Calculated minimum direct gap and density of crystals of space group P4/mmm that contain oxygen

The following table gives the minimum direct gap and density of 17 crystals of space group P4/mmm that contain oxygen. Every value in it was calculated with PBEsol in the unnamed code.

```
crystal,minimum direct gap (eV),density (g/cm³)
Ba2HfPbO6,0.82,8.40
HfSnO4,0.85,9.21
HfTiO4,1.38,8.10
BaSc2HfO6,1.62,6.59
InBi2BrO4,1.93,8.47
Ba2Ti3PbO9,1.94,6.89
Ba3ZrTi2O9,1.95,6.21
MgCdO2,2.08,6.08
Sr2CaTi3O9,2.24,4.79
Sr2TiSnO6,2.35,5.78
Hf2SnPb3O9,2.45,9.94
SrHfAl2O6,2.77,6.96
MgZnO2,2.86,5.29
Ba2Zr3PbO9,3.36,6.88
Ba2Hf3PbO9,3.47,9.03
BaSrZr2O6,3.47,5.83
NaLaHf2O6,3.63,7.55
```

- A plot of minimum direct gap against density for these crystals would show no clear trend.
- For Ba2Ti3PbO9 and Ba2Zr3PbO9 the density is nearly the same, 6.89 g/cm³ and 6.88 g/cm³, whereas the minimum direct gap is clearly different, 1.94 eV and 3.36 eV.
- The minimum direct gap grows steadily along Ba2Ti3PbO9 1.94 eV, Ba2Zr3PbO9 3.36 eV, Ba2Hf3PbO9 3.47 eV, as the changing element moves down its group.
- The minimum direct gap ranges from 0.82 eV for Ba2HfPbO6 up to 3.63 eV for NaLaHf2O6.